Here are 15 crystals of space group R32 with their volume per atom and density. These values come from PBEsol calculations run in the unnamed code.

```
crystal    volume per atom (Å³)  density (g/cm³)
AlInS3                    19.46            4.061
ScFeO3                    10.85            4.555
LaScAl2O6                 10.19            5.437
MgSnO3                    11.31            5.607
BaZrAl2O6                 10.74            5.850
InFeO3                    11.45            6.343
Ge5Sn                     19.71            6.766
KLiTa2O6                  11.96            6.999
In5Sn                     25.87            7.412
LaTi2PbO6                 12.00            7.444
LaAl2BiO6                 10.77            7.679
LaLuGa2O6                 11.23            8.122
LaFe2BiO6                 11.12            8.293
GaBiO3                    12.87            8.432
TaV2N3                     9.19            9.786
```

In this table I can't see any clear relation between density and volume per atom. For reference, the density follows directly from two numbers: the mean atomic mass and the volume per atom. Divide the first (in u) by the second (in Å³) and multiply by 1.6605, and you have g/cm³. Of all the entries, AlInS3 has the lowest density (4.061 g/cm³), while TaV2N3 has the highest (9.786 g/cm³).